The workflow computed formation energy and minimum direct gap for 14 crystals of three elements. It used PBE+D3(BJ) as the method and VASP 6.6.1 as the program. The results are collected in the following table.

| crystal | structure | formation energy (eV/atom) | minimum direct gap (eV) |
|---|---|---|---|
| Al2BiBr | Cm | -0.118 | 0.3 |
| SbAsSe3 | Pnma | -0.176 | 0.5 |
| MgTeO | R3 | -1.335 | 0.6 |
| Bi4Te3Se3 | Pm | -0.267 | 0.7 |
| HgPbTe2 | R3m | -0.045 | 0.7 |
| AgAuI2 | P3m1 | -0.229 | 0.8 |
| WMoTe4 | Cm | -0.163 | 1.0 |
| VAsO5 | P-1 | -1.568 | 1.4 |
| VAsO5 | Pmn2_1 | -1.562 | 1.8 |
| AsPS3 | P2_1/c | -0.222 | 2.0 |
| TaAsF8 | Cmmm | -2.547 | 2.8 |
| AlAgCl4 | C2/m | -1.204 | 3.2 |
| VOF3 | P-42_1m | -2.597 | 3.3 |
| AsPF10 | P-1 | -2.212 | 4.0 |

For HgPbTe2, the formation energy is -0.045 eV/atom. No other crystal in the table reaches this value. At the other end, VOF3 has the lowest formation energy, -2.597 eV/atom. Crystals with a larger minimum direct gap mostly have a lower formation energy. WMoTe4 and MgTeO are an example of an exception. Although the minimum direct gap of WMoTe4 is larger, at 1.0 eV against 0.6 eV, its formation energy is higher, at -0.163 eV/atom against -1.335 eV/atom. Consider the 3 crystals that contain fluorine. Their formation energy averages -2.452 eV/atom. The remaining crystals average -0.626 eV/atom.